The following table gives 16 crystals of space group Pm-3m together with their elastic constant C12 and volume per atom, as obtained from MACE-MPA-0 calculations run in MACE 0.3.16.

```
crystal   C12 (GPa)  volume per atom (Å³)
Ba3GeS4       18.45                  30.9
La3ScN        34.39                  27.6
ScSi4Sn3      30.26                  21.9
Na3IO         21.36                  21.5
Sc3BBi        29.99                  20.5
Ge            19.48                  19.9
Sc3InC        51.63                  18.7
Ga3InB        53.64                  18.1
Sc3TlN        64.04                  18.1
S            107.96                  17.3
Fe4P          42.81                  13.7
Ni3HgC       131.14                  11.5
Fe3NiN       145.85                  10.5
Ti3TaC4      124.51                  10.4
V3InN4       176.65                  10.2
GdB6          66.18                  10.0
```

If you sort the table by elastic constant C12, you will find that a higher elastic constant C12 generally means a smaller volume per atom. Not every pair follows this pattern. Compare La3ScN and Ge: La3ScN has the higher elastic constant C12, 34.39 GPa to 19.48 GPa, and still its volume per atom, 27.6 Å³, is larger than the 19.9 Å³ of Ge. V3InN4 stands out with the highest elastic constant C12 in the table (176.65 GPa), while the lowest elastic constant C12 belongs to Ba3GeS4 (18.45 GPa). If we separate out the 4 crystals that contain nitrogen, their elastic constant C12 averages 105.23 GPa, against 58.12 GPa for the others.